A table of films that contain zirconium with their work function and density of states near the Fermi level

The table below listed the work function and density of states near the Fermi level of 9 films that contain zirconium, all calculated with PBEsol in GPAW. All crystal structures had been relaxed beforehand with r2SCAN.

\begin{tabular}{lrrrr}
\hline
crystal & crystal structure & film & work function (eV) & DOS within 0.2 eV of the Fermi level (states/eV per atom) \\
\hline
ZrTi2(11-20) & P-6m2 & 7.0 Å & 4.234 & 1.9 \\
ZrTi2N3(10-10) & P-3m1 & 8.0 Å & 4.013 & 0.5 \\
Zr2WSi2(100) & P4/mbm & 10.0 Å & 3.945 & 0.8 \\
Zr2TaGe2(101) & P4/mbm & 9.9 Å & 3.831 & 0.7 \\
Zr2TaC3(10-10) & P-3m1 & 11.2 Å & 3.633 & 0.4 \\
Zr3Si(100) & P4\_2/n & 10.9 Å & 3.552 & 1.1 \\
Zr2S(11-20) & CdI2 type & 7.0 Å & 3.435 & 1.1 \\
Zr2Ta3C5(110) & – & 8 Å, Zr at the surface & 3.209 & 0.3 \\
SrZrPI(11-20) & R3m & 4.0 Å & 2.782 & 1.1 \\
\hline
\end{tabular}

The highest density of states near the Fermi level in the table belonged to ZrTi2(11-20), at 1.9 states/eV per atom, while Zr2Ta3C5(110) had the lowest density of states near the Fermi level, at 0.3 states/eV per atom. Knowing the work function of a crystal in this set did not tell us much about its density of states near the Fermi level. Averaged over the 3 crystals that contain tantalum, the density of states near the Fermi level was 0.5 states/eV per atom. The remaining crystals averaged 1.1 states/eV per atom.